Here we give the cohesive energies for 11 crystals that contain boron. These are calculated values, obtained with AFQMC in the unnamed code with VASP 6.6.1. The crystal structures used here had been relaxed beforehand with HSE06. The mean atomic mass column needs no calculation, since it is fixed by the formula of each crystal. Whether all of these crystals can be made is not something calculations of this kind can answer. Some of them exist only on paper.

```
crystal    structure  mean atomic mass (u)  cohesive energy (eV/atom)
B4AsP3            Cm                    26                       5.07
AlB2SbP2        P3m1                    39                       4.34
AgBS2          I-42d                    46                       4.10
LiAgB2S4         I-4                    33                       4.24
AlB2SbAs2       P3m1                    53                       4.05
B2AsP             Cm                    32                       4.92
LiAgB2O4         I-4                    25                       5.46
LiBS2          I-42d                    20                       4.38
BAs         wurtzite                    43                       4.63
BP          wurtzite                    21                       5.25
LiAgB2Se4        I-4                    57                       3.80
```

Crystals with a higher mean atomic mass tend to have a lower cohesive energy, though not without exceptions. The rule does not hold for every pair. Although B4AsP3 has the higher mean atomic mass (26 u, compared with 20 u for LiBS2), its cohesive energy of 5.07 eV/atom is higher than the 4.38 eV/atom of LiBS2.